**The density of states near the Fermi level and volume per atom of crystals that contain carbon**

Here we compare 9 crystals that contain carbon by their density of states near the Fermi level and volume per atom. The values are not measured but calculated, with AM05 in SIESTA. The mean atomic mass needs no calculation of this kind, since it follows from the formula alone.

| crystal | DOS within 0.2 eV of the Fermi level (states/eV per atom) | volume per atom (Å³) | mean atomic mass (u) |
|---|---|---|---|
| HfTa2NbV2C4 (Pm) | 0.27 | 11.992 | 78.32 |
| Ta2C (CdI2 type) | 0.24 | 13.534 | 124.64 |
| HfTa3C4 (Pm-3m) | 0.27 | 11.169 | 96.17 |
| Ta4NbC5 (R-3m) | 0.34 | 10.941 | 87.68 |
| Ta2GaC (P6_3/mmc) | 0.37 | 13.983 | 110.91 |
| PbC (R-3m) | 0.34 | 21.440 | 109.61 |
| HfTiNb2C2N2 (P3m1) | 0.23 | 10.746 | 58.03 |
| TiInCN (P4/mmm) | 0.33 | 11.592 | 47.18 |
| Nb2CN (P4/mmm) | 0.41 | 10.765 | 52.96 |

Of all the crystals listed, PbC has the largest volume per atom (21.440 Å³) and HfTiNb2C2N2 the smallest (10.746 Å³). By and large, mean atomic mass and volume per atom rise together in this table, with a higher mean atomic mass usually meaning a larger volume per atom. The tendency has exceptions. One is Ta2C, which has a higher mean atomic mass than PbC (124.64 u against 109.61 u) but a volume per atom of 13.534 Å³, smaller than the 21.440 Å³ of PbC. Likewise, HfTa3C4 and HfTa2NbV2C4 do not follow the pattern. The mean atomic mass of HfTa3C4 is higher than that of HfTa2NbV2C4 (96.17 u and 78.32 u respectively), whereas its volume per atom is smaller (11.169 Å³ against 11.992 Å³).